**Calculated transverse speed of sound, density and band gap of crystals that contain beryllium**

The following table contains calculated transverse speed of sound, density and band gap for 7 crystals that contain beryllium. The calculations used PBEsol as implemented in VASP.

| crystal | structure | transverse speed of sound (km/s) | density (g/cm³) | band gap (eV) |
|---|---|---|---|---|
| BaBe2As2 | I4/mmm | 2.80 | 5.293 | 0.0 |
| Be2SiSnAs4 | I-4 | 3.20 | 4.736 | 0.6 |
| BeAu | CsCl type | 1.99 | 13.628 | 0.0 |
| Be3HgSeS3 | P3m1 | 2.94 | 4.838 | 1.1 |
| Be5CdTe6 | P31m | 2.48 | 5.371 | 1.9 |
| TiBe | CsCl type | 4.49 | 3.853 | 0.0 |
| Mg3Be | P6_3/mmc | 3.71 | 1.860 | 0.0 |

The transverse speed of sound ranges from 1.99 km/s for BeAu to 4.49 km/s for TiBe. The table shows a tendency for the density and the transverse speed of sound to vary in opposite directions. Although TiBe has a higher density than Mg3Be (3.853 g/cm³ and 1.860 g/cm³), its transverse speed of sound of 4.49 km/s is higher than the 3.71 km/s of Mg3Be.